### Crystals that contain tin and their band gaps

Calculations with Quantum ESPRESSO 7.5 at the PBE+D2 level furnish the band gaps of the 10 crystals that contain tin collected in the following table. Before these calculations, the structures were relaxed using PBE. The mean atomic mass depends only on the formula and is therefore not a calculated quantity.

| crystal | structure | mean atomic mass (u) | band gap (eV) |
|---|---|---|---|
| CaSnB2O6 | R-3 | 27.64 | 3.768 |
| Si2Ge3SnN8 | Pm | 36.06 | 2.032 |
| SiGe3Sn2N8 | Pm | 42.53 | 1.262 |
| GeSnO3 | Amm2 | 47.87 | 1.077 |
| Ge3Sn3N8 | Pm | 49.01 | 0.558 |
| SnO2 | rutile | 50.24 | 0.652 |
| Si3Sn | R3m | 50.74 | 0.203 |
| V3Sn | Pm-3n | 67.88 | 0.000 |
| SiSn | zinc blende | 73.40 | 0.366 |
| Ge3Sn | P6_3mc | 84.15 | 0.000 |

If one separates the 3 crystals that contain oxygen from the others, the mean band gap is 1.832 eV in the first group and 0.632 eV in the second. A larger band gap tends to go with a lower mean atomic mass in this table. Compare SnO2 with Ge3Sn3N8. With 0.652 eV against 0.558 eV, SnO2 has a larger band gap, yet its mean atomic mass of 50.24 u is higher than the 49.01 u of Ge3Sn3N8.